# A table of change in volume per atom, density of states near the Fermi level and distance to the site's neighbours for point defects in crystals that contain tin

The change in volume per atom, density of states near the Fermi level and distance to the site's neighbours shown for these 14 point defects in crystals that contain tin are calculated values, obtained with PBEsol in the unnamed plane-wave code.

| crystal | crystal structure | defect | change in volume (%) | DOS within 0.4 eV of the Fermi level (states/eV per atom) | mean distance to neighbours (Å) |
|---|---|---|---|---|---|
| Sn | I4/mmm | 12.5% Pb | 2.314 | 0.549 | 3.3066 |
| Au5Sn | R32 | Hf-doped, cell of 24 atoms | 0.870 | 0.339 | 2.9321 |
| Pt3Sn4 | R-3m | 25% Pb | 2.855 | 0.350 | 2.9281 |
| IrSn2 | fluorite | Bi-doped, cell of 24 atoms | 1.183 | 0.434 | 2.8112 |
| Ni4CuAuSn2 | R-3m | Cd-doped, cell of 32 atoms | -0.192 | 0.569 | 2.7808 |
| Si5Sn3 | P1 | Sb-doped, cell of 32 atoms | 1.970 | 0.211 | 2.7590 |
| Cu5AgSn2 | Amm2 | Li-doped, cell of 32 atoms | 0.223 | 0.260 | 2.7571 |
| CuSn | NiAs type | 25% In | -0.683 | 0.306 | 2.6775 |
| Ni3Cu3Sn2 | Pm | 12.5% Cd | -0.257 | 0.527 | 2.6677 |
| Cu3Sn | P6_3/mmc | 8.33% Co | -1.256 | 0.419 | 2.6674 |
| SiSn9 | R3m | 11.1% Al | -3.682 | 0.253 | 2.6375 |
| SiGe3Sn2 | P3m1 | As-doped, cell of 24 atoms | 0.578 | 0.157 | 2.6066 |
| Ge11Sn5 | Pmm2 | 4.55% As | 0.816 | 0.129 | 2.6025 |
| Si3Sn | Cm | B-doped, cell of 24 atoms | -3.580 | 0.114 | 2.1968 |

A larger change in volume per atom generally goes with a larger distance to the site's neighbours here, although individual crystals may not follow it. The rule does not hold for every pair. Ge11Sn5 with 4.55% As has a larger change in volume per atom than CuSn with 25% In (0.816 % against -0.683 %), yet a smaller distance to the site's neighbours (2.6025 Å against 2.6775 Å).

As-doped SiGe3Sn2 and Ni3Cu3Sn2 with 12.5% Cd likewise do not follow the rule. The change in volume per atom of As-doped SiGe3Sn2 is 0.578 % and thus larger than that of Ni3Cu3Sn2 with 12.5% Cd at -0.257 %, whereas the distance to the site's neighbours of As-doped SiGe3Sn2, 2.6066 Å, is smaller than that of Ni3Cu3Sn2 with 12.5% Cd, 2.6677 Å. No other crystal in the table reaches the distance to the site's neighbours of Sn with 12.5% Pb, 3.3066 Å, and none falls below that of B-doped Si3Sn, 2.1968 Å.